### Films with (100) faces that contain germanium and their calculated density of states near the Fermi level and surface energy

For 13 films with (100) faces that contain germanium, the table gives the density of states near the Fermi level and surface energy. These are calculated values, obtained with PBEsol in Quantum ESPRESSO 7.5.

```
crystal         crystal structure    film  DOS within 0.2 eV of the Fermi level (states/eV per atom)  surface energy (J/m²)
Co5Si3Ge2(100)               C2/m   6.0 Å                                                       0.59                  0.811
CaZn2Ge2(100)              P4/nmm   6.3 Å                                                       0.42                  0.870
CaNiGeH(100)               P4/nmm   5.9 Å                                                       0.22                  1.113
Ca2Pd2Ge(100)                Fdd2   7.4 Å                                                       0.65                  1.228
CoAuSiGe(100)              Pmn2_1   5.4 Å                                                       0.64                  1.392
TiNiSiGe(100)              Pmn2_1   5.7 Å                                                       0.74                  1.459
TiPtGe2(100)               Pmn2_1   7.4 Å                                                       0.70                  1.601
NiRuGe2(100)                 P2_1  14.1 Å                                                       0.43                  1.719
Si2GeSnC2(100)               Imm2   4.7 Å                                                       0.36                  1.778
ZrHfSiGe(100)              Pmn2_1   5.7 Å                                                       0.40                  1.875
CoRuSiGe(100)                P2_1   4.6 Å                                                       0.76                  1.879
TiNbSi3Ge(100)                 C2   6.3 Å                                                       0.60                  2.095
WSiGe(100)                   I4mm   9.8 Å                                                       0.57                  2.571
```

In this table, the surface energy and the density of states near the Fermi level show no clear relation to each other. The surface energy hardly differs between ZrHfSiGe(100) (1.875 J/m²) and CoRuSiGe(100) (1.879 J/m²). Their densities of states near the Fermi level, however, are quite different, 0.40 states/eV per atom against 0.76 states/eV per atom. The surface energy ranges from 0.811 J/m² for Co5Si3Ge2(100) up to 2.571 J/m² for WSiGe(100).